# Minimum direct gaps calculated for crystals that contain nitrogen

We calculated the minimum direct gaps of 9 crystals that contain nitrogen with LAK, using VASP, and collect the results in the table below. The crystal structures used in these calculations had been relaxed beforehand with r2SCAN. The mean atomic mass listed in the table is not a calculated quantity but follows directly from the chemical formula.

```
crystal             minimum direct gap (eV)  mean atomic mass (u)
ScN (rock salt)                        1.51                  29.5
YSc4N5 (I4/m)                          1.22                  33.9
Y2Sc2AlInN6 (P2/m)                     1.49                  41.1
Zr3N4 (I-43d)                          1.17                  47.1
MgSn3C4N8 (R-3m)                       2.31                  33.8
P3N5 (Imm2)                            4.22                  20.4
Al2B3N5 (R3m)                          4.81                  15.6
ScAlIn2N4 (I-4)                        2.59                  44.7
AlN (NiAs type)                        6.32                  20.5
```

Of all entries, the minimum direct gap is largest for AlN, at 6.32 eV, and smallest for Zr3N4, at 1.17 eV. For the majority of entries, a crystal whose minimum direct gap is larger than that of another has a lower mean atomic mass. For ScAlIn2N4 and ScN the trend is reversed: ScAlIn2N4 has the larger minimum direct gap of the two (2.59 eV against 1.51 eV), while its mean atomic mass is higher (44.7 u against 29.5 u). A mean minimum direct gap of 1.70 eV is found for the 4 crystals that contain scandium, and one of 3.77 eV for all others. The calculations leave open whether all of the crystals considered can be made, as some of them exist only on paper.